Table of surface energy and mean nearest-neighbour distance for films that contain silver

We calculate the surface energy and mean nearest-neighbour distance of 8 films that contain silver. We use CHGNet 0.3.0 and run the calculations in the chgnet package. The table below shows the results.

```
crystal,crystal structure,film,surface energy (J/m²),mean nearest-neighbour distance (Å)
CrAg2O2(10-10),P-3m1,5.0 Å,0.722,2.062
Cs2GaAgF6(110),Fm-3m,6.4 Å,0.207,2.143
CoAg(11-20),WC type,6.8 Å,0.682,2.483
PrAg2Si2(100),I4/mmm,4.2 Å,0.682,2.583
AgRu(11-20),R-3m,8.1 Å,0.938,2.587
Ti4CuAg(110),P4/mmm,4.1 Å,1.309,2.701
MgAg3(111),Cu3Au type,4.8 Å,0.367,2.865
Ag3Sn(100),Pmmn,9.6 Å,0.291,2.936
```

The surface energy of Ti4CuAg(110) is 1.309 J/m². This is the highest value here. The lowest value belongs to Cs2GaAgF6(110), at 0.207 J/m². The surface energy neither rises nor falls in any clear way with the mean nearest-neighbour distance here.